For 17 crystals of space group P2_1, we compute the shear modulus and transverse speed of sound with MACE-MPA-0, using MACE, and collect the results in the table below.

| crystal | shear modulus (GPa) | transverse speed of sound (km/s) |
|---|---|---|
| CsAsH2O4 | 6.27 | 1.372 |
| Ge4SnC | 24.67 | 2.073 |
| HfSiN2O | 32.52 | 2.469 |
| Fe2BSb | 33.57 | 2.145 |
| FePtSiGe | 38.66 | 1.925 |
| CoPtSi2 | 43.77 | 2.075 |
| YNbO4 | 63.21 | 3.413 |
| Si3GeC2 | 65.27 | 4.178 |
| TiNbO4 | 67.76 | 3.575 |
| TiNbNO3 | 72.74 | 3.718 |
| HfNbNO3 | 79.93 | 3.169 |
| ZrNbNO3 | 82.18 | 3.776 |
| Al2CoNi | 82.54 | 3.751 |
| FeMoSi2 | 89.35 | 3.668 |
| CoIrSi2 | 108.99 | 3.217 |
| IrRuSi2 | 114.16 | 3.208 |
| CoRuSi2 | 119.59 | 4.010 |

The transverse speed of sound ranges from 1.372 km/s for CsAsH2O4 up to 4.178 km/s for Si3GeC2. As a rule, the table shows a higher transverse speed of sound for crystals whose shear modulus is higher. The trend breaks for IrRuSi2 and Si3GeC2. Although the shear modulus of IrRuSi2 is higher (114.16 GPa, compared with 65.27 GPa for Si3GeC2), the transverse speed of sound of IrRuSi2 is lower (3.208 km/s, compared with 4.178 km/s). The series TiNbNO3 3.718 km/s, ZrNbNO3 3.776 km/s, HfNbNO3 3.169 km/s replaces one element by the next one down its group, yet the transverse speed of sound does not change in one direction throughout. Whether all of these crystals can be made is a question these calculations do not answer, and some of them exist only on paper.